For 12 lithium vacancies in crystals that contain oxygen, we calculated the maximum gap near the Fermi level, defect formation energy, maximum shift of a host atom and outward shift of the neighbours with PBE, using VASP. The results are collected in the table that follows.

| crystal | crystal structure | defect | max. gap near the Fermi level (eV) | defect formation energy (eV) | max. shift of a host atom (Å) | mean outward shift of neighbours (Å) |
|---|---|---|---|---|---|---|
| Li6BrClO2 | P4/mmm | Li vacancy (2-fold site), cell of 29 atoms | 4.6 | 3.652 | 0.125 | 0.1 |
| LiIO3 | P6_3 | Li vacancy, cell of 29 atoms | 3.4 | 4.875 | 0.532 | 0.1 |
| NaLiNb2O6 | R3 | Li vacancy, cell of 39 atoms | 3.0 | 4.777 | 0.159 | 0.1 |
| LiCoO2 | R-3m | Li vacancy, cell of 27 atoms | 0.9 | 2.791 | 0.089 | 0.1 |
| LiAg3O2 | Ibam | Li vacancy, cell of 23 atoms | 0.9 | 3.418 | 0.308 | 0.2 |
| Li2CO3 | C2/c | Li vacancy, cell of 35 atoms | 5.1 | 4.723 | 0.195 | 0.2 |
| Li2TaNbO6 | Amm2 | Li vacancy, cell of 29 atoms | 3.4 | 4.851 | 0.269 | 0.2 |
| Li2O | antifluorite | Li vacancy, cell of 47 atoms | 5.2 | 3.439 | 0.195 | 0.1 |
| Li2NbCo3O8 | P6_3mc | Li vacancy (site 1 of 2), cell of 27 atoms | 0.8 | 3.819 | 0.064 | 0.0 |
| NaLiTa2O6 | R3 | Li vacancy, cell of 39 atoms | 3.1 | 4.660 | 0.153 | 0.1 |
| Li3Zn2SbO6 | C2/m | Li vacancy (site 1 of 2), cell of 35 atoms | 2.5 | 4.288 | 0.173 | 0.1 |
| LiCrO2 | C2/m | Li vacancy, cell of 31 atoms | 1.4 | 2.732 | 0.122 | 0.1 |

As a rule of thumb, the outward shift of the neighbours follows the maximum shift of a host atom here. A crystal whose maximum shift of a host atom is larger mostly has an outward shift of the neighbours that is larger. Compare the Li vacancy in LiIO3 and the Li vacancy in Li2CO3: the maximum shift of a host atom is larger for the Li vacancy in LiIO3 (0.532 Å, against 0.195 Å), while the outward shift of the neighbours is smaller (0.1 Å, against 0.2 Å). Of all the crystals in the table, the Li vacancy in LiIO3 has the largest maximum shift of a host atom, at 0.532 Å, and the Li vacancy in Li2NbCo3O8 has the smallest, at 0.064 Å.